Using GPAW with r2SCAN, we computed the density of states near the Fermi level and work function of 7 films with (100) faces that contain platinum. The table gives the values. The crystal structures had been relaxed with PBE before these calculations.

| crystal | crystal structure | film | DOS within 0.2 eV of the Fermi level (states/eV per atom) | work function (eV) |
|---|---|---|---|---|
| TiPt(100) | Pmma | 11.6 Å | 1.02 | 4.26 |
| Pt2W5Si5Ge3(100) | – | 8 Å, Pt at the surface | 0.69 | 4.84 |
| TaPtWSi2Ge(100) | – | 8 Å, Pt at the surface | 0.63 | 4.80 |
| PdPtSi2(100) | Pmn2_1 | 3.5 Å | 0.62 | 5.02 |
| Pt2Ge3Pb(100) | – | 12 Å, Pb at the surface | 0.51 | 4.24 |
| Al4CuPt(100) | I422 | 12.3 Å | 0.39 | 4.37 |
| Cu6Pt(100) | C2/m | 8.6 Å | 0.34 | 4.58 |

Sorting the crystals by density of states near the Fermi level did not bring the work function into any clear order. Averaged over the 3 crystals that contain silicon, the work function was 4.89 eV. For the remaining crystals the mean was 4.36 eV.